The table lists the band gap, mean nearest-neighbour distance and density of 9 crystals that contain potassium, calculated with r2SCAN in VASP. The mean atomic mass is taken from the formula, not from any calculation.

| crystal | band gap (eV) | mean nearest-neighbour distance (Å) | mean atomic mass (u) | density (g/cm³) |
|---|---|---|---|---|
| CsKAl2F8 (P-4m2) | 7.5 | 1.8862 | 31.50 | 2.982 |
| KGaF4 (I-4m2) | 6.1 | 1.9496 | 30.80 | 3.279 |
| KNa2CuO2 (I4mm) | 2.0 | 2.1113 | 30.10 | 2.989 |
| CsKS2 (P-62m) | 1.9 | 2.7226 | 59.03 | 2.737 |
| CsK5S6 (Amm2) | 1.8 | 2.6714 | 43.40 | 2.245 |
| KLiSn4I10 (I422) | 1.7 | 3.0839 | 111.87 | 4.797 |
| K2NiO2 (I4/mmm) | 1.5 | 2.1016 | 33.78 | 2.853 |
| K2CuSbBr6 (Fm-3m) | 0.5 | 2.8728 | 74.29 | 3.900 |
| KIn6Ag4 (P-6m2) | 0.0 | 2.9472 | 105.41 | 7.319 |

Band gap and mean atomic mass tend to run opposite ways: a larger band gap mostly means a lower mean atomic mass. Against this, CsKAl2F8 has a larger band gap than KNa2CuO2 (7.5 eV against 2.0 eV) but a higher mean atomic mass (31.50 u against 30.10 u). The band gap is largest for CsKAl2F8 and smallest for KIn6Ag4, at 7.5 eV and 0.0 eV.